**The band gaps of crystals of four elements**

The table lists the band gaps of 9 crystals of four elements, calculated with G0W0@HSE06 in VASP 6.6.1. These calculations use structures that had already been relaxed with PBEsol. Unlike the other columns, the mean atomic mass comes from the formula alone and was not calculated. Some of these crystals exist only on paper, and calculations like these do not show which of them can be made.

```json
[
  {"crystal": "AlGaTl2Se4 (I-42m)", "mean atomic mass (u)": 102.7, "band gap (eV)": 1.2},
  {"crystal": "Cs2AgBiCl6 (Fm-3m)", "mean atomic mass (u)": 79.5, "band gap (eV)": 3.4},
  {"crystal": "Cs2AgSbCl6 (Fm-3m)", "mean atomic mass (u)": 70.8, "band gap (eV)": 2.8},
  {"crystal": "Cs2InAgCl6 (Fm-3m)", "mean atomic mass (u)": 70.1, "band gap (eV)": 3.1},
  {"crystal": "Cs2AgAsCl6 (Fm-3m)", "mean atomic mass (u)": 66.1, "band gap (eV)": 2.5},
  {"crystal": "ZnSiAsP (I2_12_12_1)", "mean atomic mass (u)": 49.8, "band gap (eV)": 2.0},
  {"crystal": "Zn2AlAgS4 (I-42m)", "mean atomic mass (u)": 49.2, "band gap (eV)": 3.6},
  {"crystal": "MgZn3Ge2O8 (R-3m)", "mean atomic mass (u)": 35.3, "band gap (eV)": 4.5},
  {"crystal": "ZnAlGaO4 (Imma)", "mean atomic mass (u)": 32.3, "band gap (eV)": 6.0}
]
```

- Of the crystals in the table, ZnAlGaO4 has the largest band gap (6.0 eV) and AlGaTl2Se4 has the smallest band gap (1.2 eV).
- As a tendency, a higher mean atomic mass goes with a smaller band gap. A few crystals may depart from it.
- The trend does not hold for Cs2AgBiCl6 and ZnSiAsP. Although Cs2AgBiCl6 has the higher mean atomic mass, 79.5 u compared with 49.8 u, its band gap of 3.4 eV is larger than that of ZnSiAsP, 2.0 eV.